For 6 films that contain phosphorus, the table shows the surface energy and band gap. These were obtained from r2SCAN calculations in VASP 6.6.1.

\begin{tabular}{lrrrr}
\hline
crystal & crystal structure & film & surface energy (J/m²) & band gap (eV) \\
\hline
TaP(110) & I4\_1md & 5.9 Å & 2.388 & 0.00 \\
NbP(110) & I4\_1md & 4.7 Å & 2.083 & 0.00 \\
RuP3(001) & P-1 & 3.6 Å & 1.474 & 0.00 \\
CuP2(001) & P2\_1/c & 6.9 Å & 1.365 & 0.00 \\
AlP(11-20) & NiAs type & 10.7 Å & 0.961 & 0.00 \\
BiPO4(100) & Cmcm & 10.5 Å & 0.507 & 3.69 \\
\hline
\end{tabular}

As a tendency, the surface energy is lower in crystals whose band gap is larger. This does not hold for every pair. Of all crystals in the table, TaP(110) has the highest surface energy, at 2.388 J/m². The lowest surface energy belongs to BiPO4(100), at 0.507 J/m².